## Formation energy, density of states near the Fermi level and mean nearest-neighbour distance for a set of crystals that contain hafnium

For 7 crystals that contain hafnium, the following table gives the formation energy, density of states near the Fermi level and mean nearest-neighbour distance as calculated with PBEsol in VASP 6.6.1. The formula fixes the mean atomic mass, so this column does not depend on the calculations.

| crystal | structure | formation energy (eV/atom) | mean atomic mass (u) | DOS within 0.2 eV of the Fermi level (states/eV per atom) | mean nearest-neighbour distance (Å) |
|---|---|---|---|---|---|
| HfAlTlBi2 | P-4m2 | 0.148 | 165.56 | 0.692 | 2.99 |
| ScHfIr4 | F-43m | -0.694 | 165.39 | 0.693 | 2.73 |
| Hf2W3N5 | R-3m | -0.758 | 97.85 | 0.493 | 2.18 |
| Hf5C2N3 | I4/mmm | -1.652 | 95.85 | 0.235 | 2.24 |
| Hf4TiCN4 | R3m | -1.783 | 82.99 | 0.306 | 2.22 |
| Zr2HfSiN2 | Amm2 | -1.086 | 69.51 | 0.531 | 2.24 |
| HfSi3Ge2C2 | Pm | 0.104 | 54.00 | 0.150 | 2.03 |

ScHfIr4 has the highest density of states near the Fermi level in the table, 0.693 states/eV per atom, and HfSi3Ge2C2 has the lowest, 0.150 states/eV per atom. The mean nearest-neighbour distance and the density of states near the Fermi level largely go together: a larger mean nearest-neighbour distance usually comes with a higher density of states near the Fermi level. Hf5C2N3 and Hf2W3N5 go against this tendency: Hf5C2N3 has the larger mean nearest-neighbour distance (2.24 Å against 2.18 Å), yet its density of states near the Fermi level is lower (0.235 states/eV per atom against 0.493 states/eV per atom). The mean density of states near the Fermi level is 0.230 states/eV per atom among the 3 crystals that contain carbon and 0.602 states/eV per atom among the others. The mean nearest-neighbour distance hardly separates Hf4TiCN4 (2.22 Å) from Zr2HfSiN2 (2.24 Å), yet their density of states near the Fermi level does: 0.306 states/eV per atom against 0.531 states/eV per atom.